## Computed minimum direct gap and electron affinity across films that contain oxygen

Each of the 8 films that contain oxygen in the table was calculated with HSEsol in the unnamed code, and the rows give the resulting minimum direct gap and electron affinity. Before these calculations, the crystal structures had been relaxed with PBEsol.

| crystal | crystal structure | film | minimum direct gap (eV) | electron affinity (eV) |
|---|---|---|---|---|
| Mg3ZnO4(110) | P4/mmm | 10.6 Å | 4.5 | 1.729 |
| NbAlO4(010) | Pnc2 | 9.2 Å | 4.3 | 4.152 |
| HfTiO4(001) | P-42_1m | 18.5 Å | 4.0 | 1.978 |
| HgSO4(100) | Pmn2_1 | 13.1 Å | 3.6 | 5.565 |
| ZrTiPb2O6(010) | Amm2 | 16.0 Å | 3.4 | 2.796 |
| CuScO2(11-20) | P6_3/mmc | 4.8 Å | 3.3 | 1.589 |
| InAgO2(11-20) | R-3m | 8.2 Å | 1.7 | 4.126 |
| Ti3Se2O4(001) | – | 7 Å, Se at the surface | 1.4 | 5.337 |

For this set of crystals, knowing the electron affinity says little about the minimum direct gap. No crystal here exceeds HgSO4(100) in electron affinity, which reaches 5.565 eV, and none falls below CuScO2(11-20), which comes to 1.589 eV. NbAlO4(010) and InAgO2(11-20) sit almost level in electron affinity (4.152 eV and 4.126 eV), while their minimum direct gap values, 4.3 eV and 1.7 eV, are well apart.